**Maximum gap near the Fermi level and change in volume per atom for point defects in crystals that contain titanium**

This table lists maximum gap near the Fermi level and change in volume per atom for 12 point defects in crystals that contain titanium. All values were calculated with PBE in VASP.

```
crystal     crystal structure                                                                defect  max. gap near the Fermi level (eV)  change in volume (%)
MgTiN2                   Pnma                                             S-doped, cell of 32 atoms                               0.707                   3.7
SrTi2PbO6                Pmm2                                                               16.7% N                               0.853                   2.6
NaTiCu3Se4              P-43m                                             K-doped, cell of 36 atoms                               1.364                   2.4
Ti2Pt2SiGe                R3m  Sc-doped, −0.8% biaxial strain in the (0001) plane, cell of 24 atoms                               0.742                   1.1
HfTiO4                  I-4m2                                             F-doped, cell of 30 atoms                               2.720                   0.9
Sr2HfTiO6                I4/m                                            Pb-doped, cell of 30 atoms                               2.609                   0.3
Ti2MnNiO6                  R3                                            Cr-doped, cell of 40 atoms                               0.517                   0.2
TiNiSn                  I-4m2                    12.5% Nb, +0.75% biaxial strain in the (001) plane                               0.451                   0.2
K2TiF6                  P-3m1                                            Ca-doped, cell of 27 atoms                               4.666                  −0.4
TiSiO4                 I4_1md                                                                 25% V                               0.555                  −1.0
ZrTiO4                  I-4m2                                            Si-doped, cell of 30 atoms                               2.508                  −2.3
PbTiO3                   P4mm                                                              16.7% Ta                               2.091                  −2.3
```

In this table, maximum gap near the Fermi level and change in volume per atom show no clear relation. For the 7 crystals that contain oxygen, the change in volume per atom averages −0.2 %. For all others it averages 1.4 %.